For this exercise I calculated the volume per atom, density and formation energy of 10 crystals of space group Imm2 with PET-OMAD-S+D3(BJ), running UPET 0.3.1, and collected the results in the table below. Unlike the other columns, the mean atomic mass needs no calculation beyond the formula.

| crystal | mean atomic mass (u) | volume per atom (Å³) | density (g/cm³) | formation energy (eV/atom) |
|---|---|---|---|---|
| Ga4PN3 | 44.0 | 13.1 | 5.580 | -0.140 |
| Al3SbAsP | 51.4 | 23.2 | 3.676 | -0.265 |
| Hf3Si3N8 | 52.3 | 10.8 | 8.011 | -1.313 |
| Zn3SeS2 | 56.5 | 19.6 | 4.787 | -0.779 |
| Al3Sb2P | 59.2 | 25.1 | 3.927 | -0.164 |
| Al2GaSb2As | 73.7 | 26.0 | 4.715 | -0.114 |
| In5As2P3 | 81.7 | 25.7 | 5.275 | -0.140 |
| In3As2P | 87.5 | 26.4 | 5.500 | -0.134 |
| Zn3Te2Se | 88.4 | 25.1 | 5.846 | -0.399 |
| Cd3Te2S | 104.1 | 29.7 | 5.827 | -0.386 |

Crystals with a higher mean atomic mass mostly have a larger volume per atom as well. Not every pair fits. The volume per atom of Zn3Te2Se is smaller than that of Al2GaSb2As (25.1 Å³ against 26.0 Å³), although the mean atomic mass of Zn3Te2Se is higher (88.4 u against 73.7 u).

I find Al3SbAsP and Hf3Si3N8 nearly matched in mean atomic mass (51.4 u, 52.3 u), while their volume per atom values (23.2 Å³, 10.8 Å³) are clearly different. The largest volume per atom in the table belongs to Cd3Te2S (29.7 Å³), the smallest to Hf3Si3N8 (10.8 Å³).